The following table covers 7 crystals of space group P4_2/mnm and gives their volumes per atom as calculated with SevenNet-l3i5+D3(BJ) in SevenNet. Unlike the other columns, the mean atomic mass follows from the formula rather than from the calculations.

| crystal | volume per atom (Å³) | mean atomic mass (u) |
|---|---|---|
| CO2 | 14.340 | 15 |
| ZnO | 12.708 | 41 |
| MgO | 12.442 | 20 |
| ZnF2 | 12.001 | 34 |
| MgF2 | 11.019 | 21 |
| TiO2 | 10.515 | 27 |
| BeO | 7.118 | 13 |

At 14.340 Å³, the volume per atom of CO2 is the largest in the set. BeO has the smallest, 7.118 Å³. In this set the volume per atom does not follow the mean atomic mass in any clear way.